**A look at the minimum direct gap, electron affinity and ionisation energy of single layers**

The table below lists the minimum direct gap, electron affinity and ionisation energy of 16 single layers. I calculated all values with HSE06@PBE in GPAW. Before these calculations, I had relaxed the crystal structures with r2SCAN.

| crystal | minimum direct gap (eV) | electron affinity (eV) | ionisation energy (eV) |
|---|---|---|---|
| CdGeBr6 | 2.6 | 5.16 | 7.8 |
| HgGeBr6 | 2.5 | 5.13 | 7.6 |
| SnSeS | 2.2 | 5.08 | 6.7 |
| Sb2AsPS8 | 2.0 | 4.37 | 6.1 |
| InI3 | 2.8 | 4.27 | 7.0 |
| Sb2Se3 | 1.5 | 4.13 | 5.4 |
| In3TeSeS | 2.2 | 4.07 | 6.2 |
| HgI2 | 2.8 | 4.00 | 6.8 |
| P | 2.9 | 3.98 | 6.6 |
| Al6Se5S | 2.7 | 3.61 | 6.3 |
| Al3TeSeS | 2.6 | 3.57 | 6.1 |
| Ga3TeSeS | 2.5 | 3.55 | 6.1 |
| NbS2I2 | 2.4 | 3.46 | 5.8 |
| NbS2Cl2 | 2.6 | 3.38 | 6.0 |
| Tl2S | 2.1 | 3.11 | 5.0 |
| SnS | 2.5 | 2.99 | 5.2 |

If I sort the table by electron affinity, CdGeBr6 comes out on top at 5.16 eV and SnS at the bottom at 2.99 eV. The ionisation energy and the electron affinity largely move in step: the higher the one, the larger the other, as a rule. The rule does not hold for HgI2 compared with Sb2AsPS8. Its ionisation energy is higher (6.8 eV versus 6.1 eV), but its electron affinity is smaller (4.00 eV versus 4.37 eV). A second exception involves Al6Se5S and Sb2Se3: Al6Se5S has the higher ionisation energy (6.3 eV against 5.4 eV), yet its electron affinity of 3.61 eV is smaller than the 4.13 eV of Sb2Se3.